In this section I turn to 10 crystals of space group R-3m. Their mean nearest-neighbour distance and elastic constant C44, as listed below, come from calculations with PBE that I carried out in VASP 6.6.1.

```
crystal  mean nearest-neighbour distance (Å)  C44 (GPa)
CsKBr2                                  3.47          9
CsRbF2                                  2.94         13
BaPbF4                                  2.62         24
Sr2NF                                   2.64         24
Sb                                      2.95         29
BaSrF4                                  2.57         29
KBiO2                                   2.55         30
LaOF                                    2.46         54
GaAlN2                                  2.07        133
Hf5C2N3                                 2.28        197
```

There is a tendency, though not a strict one, for the elastic constant C44 to decrease as the mean nearest-neighbour distance increases. A counterexample: Sb (mean nearest-neighbour distance 2.95 Å, elastic constant C44 29 GPa) and BaPbF4 (mean nearest-neighbour distance 2.62 Å, elastic constant C44 24 GPa). The mean nearest-neighbour distance of Sb is larger, yet its elastic constant C44 is higher. Averaged over the 3 crystals that contain nitrogen, the elastic constant C44 is 118 GPa. For the remaining crystals the mean is 27 GPa. Of the crystals in the table, Hf5C2N3 has the highest elastic constant C44, 197 GPa, and CsKBr2 the lowest, 9 GPa.